For 7 films that contain tin, the electron affinity, band gap and ionisation energy were calculated with LDA. The calculations were run in CP2K 2026.2, and the results are collected in the table below. The geometries used here come from an earlier relaxation with PBEsol.

```
crystal	crystal structure	film	electron affinity (eV)	band gap (eV)	ionisation energy (eV)
SnTe(001)	rock salt	15.7 Å	4.164	0.3	4.43
Hg5Ge3Sn2S5(11-20)	–	9 Å, Sn at the surface	4.299	0.5	4.79
NaSnN(11-20)	P6_3mc	8.3 Å	3.015	0.6	3.61
Si3SnF(100)	–	13 Å, H-capped, F at the surface	6.354	0.7	7.10
SnPb2Se3(11-20)	P-3m1	4.3 Å	3.712	1.1	4.86
Si2Ge3Sn(11-20)	P3m1	6.1 Å, H-capped	3.134	1.4	4.58
SnC(10-10)	wurtzite	15.4 Å, H-capped	2.289	2.1	4.41
```

In general, the ionisation energy rises with the electron affinity, though not in every case. The tendency does not hold for SnTe(001) and SnPb2Se3(11-20). Of the two, SnTe(001) has the larger electron affinity, at 4.164 eV compared with 3.712 eV. Its ionisation energy, however, is lower: 4.43 eV compared with 4.86 eV. The ionisation energy ranges from 3.61 eV for NaSnN(11-20) to 7.10 eV for Si3SnF(100).